**Table of formation energy, density of states near the Fermi level and net spin moment per atom: crystals of space group C2/m that contain oxygen**

This table holds the formation energy, density of states near the Fermi level and net spin moment per atom of 9 crystals of space group C2/m that contain oxygen. All values were computed in VASP at the PBEsol level.

```
crystal,formation energy (eV/atom),DOS within 0.2 eV of the Fermi level (states/eV per atom),net moment per atom (μB)
MgCo3O4,-1.1559,0.759,1.1
Cr2GaAuO4,-1.4502,0.245,0.7
La2MnAlO6,-3.0469,0.168,0.4
ScFe2BiO6,-1.5702,0.548,0.4
Ca2ScRuO6,-2.5778,0.175,0.3
AlFeBi2O6,-1.6667,0.292,0.2
CuSnO3,-1.1606,0.320,0.2
Ca2VPtO6,-2.2292,0.283,0.1
AlRuSb2O6,-1.4214,0.344,0.1
```

With a formation energy of -1.1559 eV/atom for MgCo3O4 and -1.1606 eV/atom for CuSnO3, the two are close in formation energy. Their net spin moments per atom, 1.1 μB and 0.2 μB, are not. Knowing the formation energy of a crystal in this set says little about its net spin moment per atom. Some of these crystals exist only on paper. Calculations like these do not show which of them can be made.